### Point defects in crystals that contain niobium: change in volume per atom, distance to the site's neighbours, substitution energy and density of states near the Fermi level

Calculated values of change in volume per atom, distance to the site's neighbours, substitution energy and density of states near the Fermi level are tabulated for 8 point defects in crystals that contain niobium. The method is BEEF-vdW and the program VASP.

| crystal | crystal structure | defect | change in volume (%) | mean distance to neighbours (Å) | substitution energy (eV) | DOS within 0.4 eV of the Fermi level (states/eV per atom) |
|---|---|---|---|---|---|---|
| NbN | WC type | As-doped, cell of 36 atoms | 0.468 | 2.3891 | 4.8 | 0.15 |
| NbAl5Ni2 | I4/mmm | Co-doped, cell of 32 atoms | -0.256 | 2.5830 | 0.1 | 0.34 |
| Nb2Si3C5 | P3m1 | Ge-doped, cell of 40 atoms | 2.696 | 2.4262 | 2.8 | 0.35 |
| CaNbPd6 | P4/mmm | Mg-doped, cell of 32 atoms | -1.387 | 2.8871 | 0.2 | 0.42 |
| NbAlCo2 | Heusler | Ni-doped, cell of 32 atoms | 0.230 | 2.5959 | 0.2 | 0.46 |
| Nb2C | CdI2 type | Si-doped, cell of 27 atoms | 3.098 | 2.3773 | 3.0 | 0.55 |
| TiNb2Mo3 | P4/mmm | Hf-doped, cell of 24 atoms | 0.682 | 2.8269 | 0.4 | 1.16 |
| Nb | bcc | Pt-doped, cell of 32 atoms | -0.806 | 2.8660 | -1.6 | 1.34 |

On the whole, the change in volume per atom is larger where the substitution energy is higher. As-doped NbN and Ge-doped Nb2Si3C5 go against this: As-doped NbN has the higher substitution energy (4.8 eV against 2.8 eV), yet its change in volume per atom is smaller (0.468 % against 2.696 %).

We treat the defects as neutral. Their energies refer to exchange of atoms with the pure elements.